We calculate the formation energy, minimum optical phonon frequency and maximum zone-centre phonon frequency without LO shift of 10 crystals of space group Cmmm that contain silicon with PBEsol, using GPAW 26.7.0, and collect the results in the table below.

| crystal | formation energy (eV/atom) | min. optical phonon at Γ (cm⁻¹) | max. phonon at Γ, no LO shift (cm⁻¹) |
|---|---|---|---|
| TaSi | -0.2992 | -92 | 396.88 |
| VSi | -0.3859 | -66 | 434.08 |
| TiVSi2 | -0.4808 | 77 | 394.44 |
| TiNbSi2 | -0.5011 | 64 | 384.32 |
| NbW2MoSi8 | -0.5126 | 111 | 425.03 |
| ZrTiSi2 | -0.5989 | 73 | 352.48 |
| ZrSi | -0.6480 | 111 | 331.30 |
| Si3GeO8 | -2.4688 | 195 | 903.15 |
| TiSi3O8 | -2.7560 | 142 | 895.31 |
| ZrSiO4 | -2.9261 | 134 | 831.69 |

The largest value of the formation energy belongs to TaSi (-0.2992 eV/atom) and the smallest to ZrSiO4 (-2.9261 eV/atom). Sorting by minimum optical phonon frequency, we find that the formation energy mostly falls as the minimum optical phonon frequency rises. A comparison of Si3GeO8 and ZrSiO4 runs against this tendency. Si3GeO8 has the higher minimum optical phonon frequency of the two (195 cm⁻¹ against 134 cm⁻¹), while its formation energy (-2.4688 eV/atom) is higher than that of ZrSiO4 (-2.9261 eV/atom). The 3 crystals that contain oxygen have a mean formation energy of -2.7170 eV/atom, and the others have one of -0.4895 eV/atom.

Each negative frequency in the table represents an imaginary phonon frequency. Its presence tells us that the structure, in this form, is not stable.